The table below lists the defect formation energy, outward shift of the neighbours and maximum shift of a host atom of 16 hafnium vacancies, calculated with PBEsol in the unnamed code.

| crystal | crystal structure | defect | defect formation energy (eV) | mean outward shift of neighbours (Å) | max. shift of a host atom (Å) |
|---|---|---|---|---|---|
| Hf2SiSnO8 | I-4m2 | Hf vacancy (8-fold site), cell of 23 atoms | 17.734 | 0.28 | 0.4 |
| ZrHf2TiO8 | Pm | Hf vacancy (site 1 of 2), cell of 23 atoms | 16.442 | 0.16 | 0.4 |
| Hf3As2S3 | P-62m | Hf vacancy, cell of 23 atoms | 4.993 | 0.16 | 0.6 |
| Hf8C3N5 | C2/m | Hf vacancy (site 2 of 4), cell of 31 atoms | 5.366 | 0.11 | 0.1 |
| ScHf6N8 | Fm-3m | Hf vacancy, cell of 29 atoms | 5.888 | 0.11 | 0.1 |
| Zr2Hf3N5 | R-3m | Hf vacancy (site 1 of 2), cell of 39 atoms | 3.253 | 0.10 | 0.1 |
| ZrHf4C5 | C2/m | Hf vacancy (site 2 of 2), cell of 29 atoms | 9.655 | 0.10 | 0.1 |
| HfTiSe4 | Pc | Hf vacancy, cell of 23 atoms | 5.279 | 0.06 | 0.8 |
| ZrHfSnSe6 | – | Hf vacancy, sheet, cell of 35 atoms | 7.241 | 0.05 | 0.2 |
| Hf2Ti5N7 | C2/m | Hf vacancy, cell of 27 atoms | 3.495 | 0.05 | 0.2 |
| HfTa4C5 | R-3m | Hf vacancy, cell of 39 atoms | 6.491 | 0.05 | 0.1 |
| Hf2AlPt2Sb | I-42d | Hf vacancy, cell of 23 atoms | 4.337 | -0.02 | 0.1 |
| HfTi | Cm | Hf vacancy (site 3 of 3), cell of 35 atoms | 2.249 | -0.04 | 0.3 |
| Hf3Ge2 | P4/mbm | Hf vacancy (6-fold site), cell of 29 atoms | 3.419 | -0.07 | 0.2 |
| HfTa2Si6 | C222 | Hf vacancy, cell of 35 atoms | 4.053 | -0.10 | 0.2 |
| HfTiSi4 | P2_1/m | Hf vacancy, cell of 23 atoms | 3.385 | -0.11 | 0.2 |

There is a general tendency for the defect formation energy to rise with the outward shift of the neighbours: a larger outward shift of the neighbours mostly goes with a higher defect formation energy. Compare the Hf vacancy in Hf3As2S3 with the Hf vacancy in ZrHfSnSe6: the Hf vacancy in Hf3As2S3 has the larger outward shift of the neighbours (0.16 Å against 0.05 Å) but the lower defect formation energy (4.993 eV against 7.241 eV). The Hf vacancy in Hf2SiSnO8 has the largest outward shift of the neighbours in the table, at 0.28 Å, whereas the smallest outward shift of the neighbours belongs to the Hf vacancy in HfTiSi4, at -0.11 Å.

Each defect is neutral, and its energy is calculated with the pure elements as the source or sink of atoms.